**Films with (111) faces: surface energy, work function and maximum atomic spin moment**

The table lists the surface energy, work function and maximum atomic spin moment of 12 films with (111) faces. All values were calculated with PBEsol in the unnamed code.

```
crystal        crystal structure    film  surface energy (J/m²)  work function (eV)  max. spin moment of an atom (μB)
MnPt3(111)            Cu3Au type   8.9 Å                    2.0               5.336                               3.9
TiCo3(111)            Cu3Au type   4.1 Å                    2.6               4.660                               1.2
FeNi3(111)            Cu3Au type   8.1 Å                    2.4               5.169                               2.9
Co(111)                    Fd-3m  13.2 Å                    2.8               5.145                               1.8
CoPt3(111)            Cu3Au type   4.4 Å                    1.9               5.593                               2.1
Ni3Cu(111)            Cu3Au type   4.0 Å                    2.1               5.144                               0.6
Fe3Pt(111)            Cu3Au type   6.4 Å                    2.3               5.027                               2.8
GaFe3(111)            Cu3Au type   6.2 Å                    2.2               4.994                               2.4
Ni(111)                      fcc  10.0 Å                    2.3               5.232                               0.7
CeB6(111)                  Pm-3m   4.7 Å                    1.9               4.118                               0.5
Rb2OsBr6(111)              Fm-3m  17.9 Å                    0.1               5.027                               1.2
GdPt3(111)            Cu3Au type  11.8 Å                    1.8               4.316                               6.9
```

In this set, the maximum atomic spin moment does not follow the work function. Group 1: the 4 crystals that contain platinum, mean maximum atomic spin moment 3.9 μB. Group 2: all others, mean maximum atomic spin moment 1.4 μB.